Summary of distance to the site's neighbours, change in volume per atom and maximum gap near the Fermi level across point defects in crystals that contain oxygen

You'll find 8 point defects in crystals that contain oxygen listed below together with their distance to the site's neighbours, change in volume per atom and maximum gap near the Fermi level, each calculated with revPBE using SIESTA.

```
crystal    crystal structure                                                               defect  mean distance to neighbours (Å)  change in volume (%)  max. gap near the Fermi level (eV)
Mn3O4               I4_1/amd                                           Cd-doped, cell of 28 atoms                           2.1912                  1.82                               0.319
MgZn4O5                  R3m                                                             8.33% Ga                           1.9422                  0.80                               0.831
TiO2                P4_2/mnm   N-doped, −1.2% biaxial strain in the (001) plane, cell of 24 atoms                           1.9922                  0.53                               1.128
TaNbO5                    Pm                                           Zr-doped, cell of 28 atoms                           2.1043                  1.80                               1.604
ScSbO4                   I-4                                                              6.25% F                           2.2426                 −0.13                               1.726
MgZnO2                P4/mmm  Li-doped, −1.5% biaxial strain in the (001) plane, cell of 32 atoms                           2.1621                 −0.49                               2.231
BaZr2PbO6               Pmm2                                                              8.33% F                           2.2565                  0.65                               2.497
ZrTiPb2O6               P4mm                                                             8.33% Cl                           2.5779                 11.91                               2.747
```

On the whole, crystals with a larger maximum gap near the Fermi level also have a larger distance to the site's neighbours, though not without exceptions. The trend breaks down for N-doped TiO2 and Cd-doped Mn3O4. Although N-doped TiO2 has the larger maximum gap near the Fermi level of the two (1.128 eV and 0.319 eV), its distance to the site's neighbours is smaller than that of Cd-doped Mn3O4 (1.9922 Å and 2.1912 Å). Of all the crystals here, ZrTiPb2O6 with 8.33% Cl has the largest distance to the site's neighbours (2.5779 Å) and MgZn4O5 with 8.33% Ga the smallest (1.9422 Å).